**Calculated effective hole mass and lattice parameter b for crystals of space group P-1 that contain sulfur**

Here we compare effective hole mass and lattice parameter b for 7 crystals of space group P-1 that contain sulfur. The values come from calculations with PBEsol, run in VASP 6.6.1.

| crystal | hole mass (mₑ) | b (Å) |
|---|---|---|
| ZnH2SO5 | 1.9 | 5.11 |
| CuH2SO5 | 2.2 | 5.20 |
| ZnCuH4S2O10 | 3.8 | 5.22 |
| PdPtSe2S2 | 0.7 | 5.65 |
| Ba4ZrHf3S12 | 0.3 | 7.02 |
| Ba4Zr3HfS12 | 0.3 | 7.06 |
| Li4Sc2BiSbS8 | 0.5 | 7.52 |

Look at effective hole mass and lattice parameter b side by side. A larger effective hole mass usually comes with a smaller lattice parameter b. Not every crystal fits. ZnCuH4S2O10 has a larger effective hole mass than ZnH2SO5 (3.8 mₑ against 1.9 mₑ), but a larger lattice parameter b (5.22 Å against 5.11 Å). Split the table in two. The 3 crystals that contain oxygen average 2.6 mₑ in effective hole mass, the others 0.4 mₑ.